**Calculated density and volume per atom for crystals of two elements**

Calculations with PBE in VASP 6.6.1 give the density and volume per atom of the 7 crystals of two elements shown in the table. The mean atomic mass is not a result of the calculations. It follows directly from the chemical formula.

```
crystal    structure  density (g/cm³)  volume per atom (Å³)  mean atomic mass (u)
YHg        rock salt             8.25                 29.12                144.75
As3Te2         P-3m1             5.88                 27.11                 95.99
MoTe2    cubic Laves             7.83                 24.84                117.05
DyBe        P4_2/ncm             6.02                 23.65                 85.76
Zr3H           Pm-3n             5.89                 19.35                 68.67
Zr2F             R3m             6.28                 17.75                 67.15
Ti2Be           R-3m             3.85                 15.04                 34.92
```

The largest volume per atom in the table belongs to YHg, with 29.12 Å³. The smallest belongs to Ti2Be, with 15.04 Å³. In general, the higher the mean atomic mass, the larger the volume per atom, although the trend is not strict. An exception: MoTe2 has a higher mean atomic mass than As3Te2 (117.05 u and 95.99 u), but the volume per atom of MoTe2, 24.84 Å³, is smaller than that of As3Te2, 27.11 Å³. It is known that PBE usually overestimates volumes slightly. The densities are then slightly too low.